## Shear modulus, mean nearest-neighbour distance and density for a set of crystals that contain antimony

For this report I calculated the shear modulus, mean nearest-neighbour distance and density of 17 crystals that contain antimony, using PET-OMAD-S+D3(BJ) in UPET, and the results are gathered in the table below. It should be said that the mean atomic mass is taken from the formula and is not an output of the calculations.

```
crystal	mean atomic mass (u)	shear modulus (GPa)	mean nearest-neighbour distance (Å)	density (g/cm³)
Sb4Te3Se3 (C2/m)	110.68	22	2.86	6.75
ZnGeSb2 (I-42d)	95.38	25	2.59	5.85
AlGa2Sb3 (P3m1)	88.62	27	2.62	5.31
In6Sb2As3P (P31m)	99.02	22	2.60	5.72
AlIn4Sb3As2 (R3m)	100.14	22	2.66	5.58
AlB3Sb3As (R3m)	62.45	51	2.22	5.53
Bi2Sb2Te2Se3S (R3m)	118.57	25	2.82	7.35
AlGa4Sb5 (R3m)	91.47	26	2.62	5.50
GaAlSb2 (P-4m2)	85.06	28	2.62	5.07
Sb2S3 (R-3m)	67.94	23	2.68	5.05
BiSbTeSe2 (R3m)	123.26	23	2.87	7.52
Ga4SbAs2P (P-42m)	72.68	37	2.41	5.33
Ir2SbAsS2 (P2_1)	107.54	96	2.37	10.68
GaIn4Sb2As3 (Cm)	99.73	24	2.58	5.84
In2SbAs (P-4m2)	106.58	22	2.67	5.85
CsRbAgSbCl6 (F-43m)	66.07	11	2.81	3.89
AlIn2SbAs2 (Imm2)	88.04	25	2.57	5.32
```

Looking at the shear modulus, the two ends of the range are Ir2SbAsS2 at 96 GPa and CsRbAgSbCl6 at 11 GPa. Broadly speaking, the shear modulus falls as the mean nearest-neighbour distance rises, though there are some exceptions. Bi2Sb2Te2Se3S and In6Sb2As3P are a case where the tendency fails, since Bi2Sb2Te2Se3S has the larger mean nearest-neighbour distance (2.82 Å compared with 2.60 Å) but a shear modulus that is higher (25 GPa compared with 22 GPa). For the 3 crystals that contain sulfur, the average shear modulus comes to 48 GPa, against 26 GPa for the remaining crystals.